The shear modulus, minimum optical phonon frequency and elastic constant C33 of crystals of space group P-3m1

Here I collect 11 crystals of space group P-3m1 together with their shear modulus, minimum optical phonon frequency and elastic constant C33. All values come from my own MACE-MPA-0 calculations in MACE.

\begin{tabular}{lrrr}
\hline
crystal & shear modulus (GPa) & min. optical phonon at Γ (cm⁻¹) & C33 (GPa) \\
\hline
NbMo2N3 & 183 & 72.68 & 817.41 \\
Ti4Nb2CN5 & 182 & 89.14 & 491.99 \\
HfNb2O6 & 79 & 78.60 & 325.44 \\
Zr2GeO6 & 74 & -128.16 & 269.44 \\
Lu2O3 & 55 & 95.60 & 210.46 \\
Zr2TiS6 & 51 & 27.64 & 143.66 \\
Cd6SeS5 & 30 & 35.52 & 107.18 \\
CdCu2GeO4 & 27 & 27.97 & 278.02 \\
NiAuBi2 & 27 & 71.28 & 115.39 \\
Au3PdSn4 & 18 & 37.88 & 132.12 \\
MnCdTe2 & 12 & 59.09 & 70.22 \\
\hline
\end{tabular}

On the whole, crystals with a higher elastic constant C33 also have a higher shear modulus, though the rule is not strict. Compare CdCu2GeO4 and Zr2TiS6. The elastic constant C33 is 278.02 GPa for CdCu2GeO4 and 143.66 GPa for Zr2TiS6, the shear modulus 27 GPa and 51 GPa. Here the crystal with the higher elastic constant C33 has the lower shear modulus, contrary to the trend. Of the crystals in the table, NbMo2N3 has the highest elastic constant C33 (817.41 GPa) and MnCdTe2 the lowest (70.22 GPa).

A word on the signs in the table: a negative frequency is my shorthand for an imaginary one, and an imaginary frequency means the structure is not stable as it stands.